Gap between filled and empty levels and maximum atomic spin moment of point defects in crystals that contain nitrogen

Using CP2K 2026.2, the gap between filled and empty levels and maximum atomic spin moment were calculated at the PBE+D3(BJ) level for 8 point defects in crystals that contain nitrogen, and the values are summarised in the following table. The geometries were taken from earlier relaxations performed with r2SCAN.

| crystal | crystal structure | defect | gap between filled and empty levels (eV) | max. spin moment of an atom (μB) |
|---|---|---|---|---|
| H4NF | P6_3mc | H vacancy (site 2 of 2), cell of 35 atoms | 1.77 | 0.985 |
| SiGeN2O | P2_1 | 25% As | 0.89 | 0.925 |
| Al2GaInN4 | I-4 | Ga vacancy, cell of 39 atoms | 0.29 | 0.702 |
| AlN | zinc blende | Ge-doped, cell of 32 atoms | 0.00 | 0.512 |
| Al3P2N | P3m1 | Ge-doped, cell of 24 atoms | 0.00 | 0.442 |
| AlBN2 | Pmc2_1 | Pb-doped, cell of 32 atoms | 0.22 | 0.323 |
| MgGeN2 | R-3m | Ag-doped, cell of 28 atoms | 0.00 | 0.215 |
| Si5GeN8 | I-4 | 20% In | 0.00 | 0.171 |

The maximum atomic spin moment and the gap between filled and empty levels broadly increase together across the table. The comparison of Ge-doped AlN with Pb-doped AlBN2 runs counter to this trend. Although Ge-doped AlN has the larger maximum atomic spin moment of the two (0.512 μB against 0.323 μB), its gap between filled and empty levels is smaller (0.00 eV against 0.22 eV). The H vacancy in H4NF shows the largest maximum atomic spin moment (0.985 μB) and Si5GeN8 with 20% In the smallest (0.171 μB).